## Results for point defects in crystals that contain cadmium: distance to the site's neighbours, change in volume per atom and maximum gap near the Fermi level

Below are calculated values of the distance to the site's neighbours, change in volume per atom and maximum gap near the Fermi level for 13 point defects in crystals that contain cadmium. The method is r2SCAN, and the program is VASP.

```json
[
  {"crystal": "CdAg2GeTe2Se2", "crystal structure": "C2", "defect": "Pb-doped, cell of 32 atoms", "mean distance to neighbours (Å)": 3.01, "change in volume (%)": 2.296, "max. gap near the Fermi level (eV)": 0.3},
  {"crystal": "GaCd2AgTe4", "crystal structure": "I-42m", "defect": "Pb-doped, cell of 32 atoms", "mean distance to neighbours (Å)": 2.99, "change in volume (%)": 2.526, "max. gap near the Fermi level (eV)": 0.3},
  {"crystal": "ZnCd3Se2S2", "crystal structure": "P3m1", "defect": "I-doped, cell of 32 atoms", "mean distance to neighbours (Å)": 2.98, "change in volume (%)": 2.938, "max. gap near the Fermi level (eV)": 1.0},
  {"crystal": "ZnCdHg2Te4", "crystal structure": "Pmm2", "defect": "In-doped, cell of 32 atoms", "mean distance to neighbours (Å)": 2.86, "change in volume (%)": 1.044, "max. gap near the Fermi level (eV)": 0.3},
  {"crystal": "CdPbSe2", "crystal structure": "P6_3mc", "defect": "Sn-doped, cell of 32 atoms", "mean distance to neighbours (Å)": 2.77, "change in volume (%)": -0.255, "max. gap near the Fermi level (eV)": 1.3},
  {"crystal": "CdCu2SnTe4", "crystal structure": "I-42m", "defect": "Ag-doped, cell of 32 atoms", "mean distance to neighbours (Å)": 2.75, "change in volume (%)": 1.427, "max. gap near the Fermi level (eV)": 0.5},
  {"crystal": "CdTe", "crystal structure": "wurtzite", "defect": "5.56% Ge", "mean distance to neighbours (Å)": 2.65, "change in volume (%)": -1.202, "max. gap near the Fermi level (eV)": 0.9},
  {"crystal": "Cd3Te2Se", "crystal structure": "P31m", "defect": "25% As", "mean distance to neighbours (Å)": 2.60, "change in volume (%)": -4.060, "max. gap near the Fermi level (eV)": 0.8},
  {"crystal": "CdSiAs2", "crystal structure": "I-42d", "defect": "Al-doped, cell of 32 atoms", "mean distance to neighbours (Å)": 2.50, "change in volume (%)": -0.796, "max. gap near the Fermi level (eV)": 1.0},
  {"crystal": "Zn2Cd4Se3S3", "crystal structure": "P3m1", "defect": "P-doped, cell of 36 atoms", "mean distance to neighbours (Å)": 2.49, "change in volume (%)": -0.075, "max. gap near the Fermi level (eV)": 1.1},
  {"crystal": "CdSe", "crystal structure": "wurtzite", "defect": "25% Be", "mean distance to neighbours (Å)": 2.41, "change in volume (%)": -10.380, "max. gap near the Fermi level (eV)": 1.3},
  {"crystal": "CdS", "crystal structure": "zinc blende", "defect": "Fe-doped, cell of 32 atoms", "mean distance to neighbours (Å)": 2.35, "change in volume (%)": -1.620, "max. gap near the Fermi level (eV)": 1.3},
  {"crystal": "CaCd2C3N6", "crystal structure": "C2/m", "defect": "16.7% O", "mean distance to neighbours (Å)": 1.22, "change in volume (%)": 8.438, "max. gap near the Fermi level (eV)": 2.2}
]
```

Most crystals with a larger maximum gap near the Fermi level have a smaller distance to the site's neighbours. The rule is not strict. Sn-doped CdPbSe2 does not fit the pattern when set beside Al-doped CdSiAs2. Its maximum gap near the Fermi level is larger (1.3 eV against 1.0 eV). Its distance to the site's neighbours is larger (2.77 Å against 2.50 Å). The distance to the site's neighbours ranges from 1.22 Å for CaCd2C3N6 with 16.7% O to 3.01 Å for Pb-doped CdAg2GeTe2Se2. If only the 6 crystals that contain tellurium are counted, the mean distance to the site's neighbours is 2.81 Å. The other crystals give a mean of 2.39 Å.